Calculated minimum direct gaps for crystals of space group Cmmm

For 13 crystals of space group Cmmm, we calculated the minimum direct gaps with PBE, using VASP 6.6.1, and collect the results here. Structural relaxation was done separately, with PBEsol. The mean atomic mass is not a calculated result but follows from the formula.

| crystal | mean atomic mass (u) | minimum direct gap (eV) |
|---|---|---|
| ZrHfO4 | 55.6 | 3.72 |
| Ge3SnO8 | 38.7 | 1.21 |
| ZrSi3O8 | 25.3 | 2.96 |
| Si3GeO8 | 23.7 | 3.94 |
| NaAsF4 | 29.0 | 3.37 |
| Ta2O5 | 63.1 | 2.83 |
| Cs3I2Br | 122.1 | 4.03 |
| HfGeO4 | 52.5 | 1.61 |
| Si3SnO8 | 27.6 | 3.35 |
| NbSbO4 | 46.4 | 0.35 |
| NbBiO4 | 61.0 | 1.28 |
| InAsF4 | 44.3 | 1.50 |
| SiSn2CO8 | 33.8 | 0.34 |

Within this set, minimum direct gap and mean atomic mass appear unrelated.